Below are density, elastic constant C33 and longitudinal speed of sound of 12 crystals that contain nickel, calculated with PET-OMat-S using UPET 0.3.1.

\begin{tabular}{lrrr}
\hline
crystal & density (g/cm³) & C33 (GPa) & longitudinal speed of sound (km/s) \\
\hline
NiIr (P-3m1) & 16.0 & 394.04 & 5.00 \\
CoNi2Pt2 (R3m) & 14.4 & 358.33 & 4.84 \\
Ta6NiGe2 (P-62m) & 14.2 & 253.57 & 4.61 \\
Fe4Ni3Pt (P4/mmm) & 10.4 & 288.39 & 5.25 \\
CoNiPd2 (P3m1) & 10.3 & 291.03 & 4.96 \\
NiAg (P-3m1) & 9.6 & 196.60 & 4.24 \\
Ti2NiW (P4/mmm) & 9.4 & 247.16 & 4.97 \\
CoNi2Cu2 (R3m) & 9.0 & 324.17 & 5.57 \\
FeNi2 (I4/mmm) & 8.7 & 245.25 & 5.63 \\
Ni2CN (P4/mmm) & 7.1 & 316.28 & 6.76 \\
Co7NiSi8 (R3) & 6.6 & 373.43 & 7.45 \\
Al3Ni2Ag (P4/mmm) & 6.3 & 154.23 & 5.65 \\
\hline
\end{tabular}

NiIr has the highest density (16.0 g/cm³), Al3Ni2Ag the lowest (6.3 g/cm³). Where the longitudinal speed of sound is higher, the density is mostly lower. Compare NiIr and NiAg: the longitudinal speed of sound of NiIr is higher (5.00 km/s against 4.24 km/s), while its density is higher (16.0 g/cm³ against 9.6 g/cm³). With almost equal longitudinal speed of sound (5.00 km/s and 4.97 km/s), NiIr and Ti2NiW still differ clearly in density (16.0 g/cm³ and 9.4 g/cm³).